### Worked example: band gap, electron affinity, surface energy and ionisation energy of films that contain selenium

Here are 8 films that contain selenium together with their band gap, electron affinity, surface energy and ionisation energy. These values are calculated, not measured: the method is PBEsol, and the program is VASP.

```
crystal            crystal structure    film  band gap (eV)  electron affinity (eV)  surface energy (J/m²)  ionisation energy (eV)
Zn2CdTe2Se(11-20)               P3m1   4.3 Å           2.27                   3.275                  0.215                     5.5
MgPbSeS(11-20)                   R3m   8.0 Å           1.73                   3.346                  0.466                     5.1
Cd3Se2S(010)                  Cmc2_1   3.7 Å           1.82                   3.843                  0.282                     5.7
InAgSe2(110)                   I-42d   4.3 Å           1.81                   4.038                  0.296                     5.8
LaSeF(11-20)                P6_3/mmc   4.2 Å           1.85                   4.042                  0.556                     5.9
PbSe(110)                  rock salt  17.5 Å           0.62                   4.064                  0.419                     4.7
Sb4Te5Se(010)                     Cm   8.5 Å           0.77                   4.098                  0.374                     4.9
Ge2SnTe2Se(11-20)               P3m1   6.3 Å           0.36                   4.295                  0.446                     4.7
```

Comparing the columns, crystals with a higher ionisation energy mostly have a larger band gap as well. Compare InAgSe2(110) and Zn2CdTe2Se(11-20). InAgSe2(110) has the higher ionisation energy, 5.8 eV against 5.5 eV. But its band gap, 1.81 eV, is smaller than the 2.27 eV of Zn2CdTe2Se(11-20).